### Crystals that contain titanium: mean nearest-neighbour distance, shear modulus and formation energy

Using PET-OMat-S as implemented in UPET 0.3.1, the mean nearest-neighbour distance, shear modulus and formation energy were computed for 14 crystals that contain titanium. The table summarizes these values.

| crystal | structure | mean nearest-neighbour distance (Å) | shear modulus (GPa) | formation energy (eV/atom) |
|---|---|---|---|---|
| HfTi2CN2 | P-3m1 | 2.18 | 164.8 | −1.523 |
| HfTi7N8 | P2/m | 2.12 | 152.0 | −1.777 |
| TiTa2CN2 | P-3m1 | 2.18 | 128.6 | −1.129 |
| ZrTi2WN4 | P2/m | 2.15 | 126.5 | −1.312 |
| Hf3Ti5N4 | Amm2 | 2.12 | 117.6 | −1.321 |
| TiCo2MoSi2 | Pmc2_1 | 2.37 | 114.7 | −0.688 |
| TiVIrMo | F-43m | 2.67 | 105.0 | −0.525 |
| TiNb3Al2Ru6 | P-3m1 | 2.68 | 101.6 | −0.563 |
| TiTa2Co8Mo | P3m1 | 2.47 | 96.1 | −0.185 |
| ZrHfTi2Si8 | Amm2 | 2.54 | 87.0 | −0.572 |
| Ti2NiPdSi2 | P2_1/m | 2.42 | 82.7 | −0.828 |
| Ti3TaSi4 | Pmmm | 2.60 | 52.6 | −0.457 |
| TiCoAg2 | P4mm | 2.64 | 35.2 | −0.039 |
| Ti3NiSi8 | Pm-3m | 2.35 | 29.1 | −0.127 |

The values of formation energy span the interval between HfTi7N8, at −1.777 eV/atom, and TiCoAg2, at −0.039 eV/atom. As a rule, though not without exceptions, the crystals whose shear modulus is higher are those whose formation energy is lower. A case that does not fit is that of TiVIrMo and Ti2NiPdSi2. The shear modulus is 105.0 GPa for TiVIrMo and 82.7 GPa for Ti2NiPdSi2, and the formation energy is −0.525 eV/atom and −0.828 eV/atom, so the crystal with the higher shear modulus here has the higher formation energy. Of the crystals listed, 5 contain nitrogen. Their mean formation energy is −1.412 eV/atom, while the mean for all others is −0.443 eV/atom.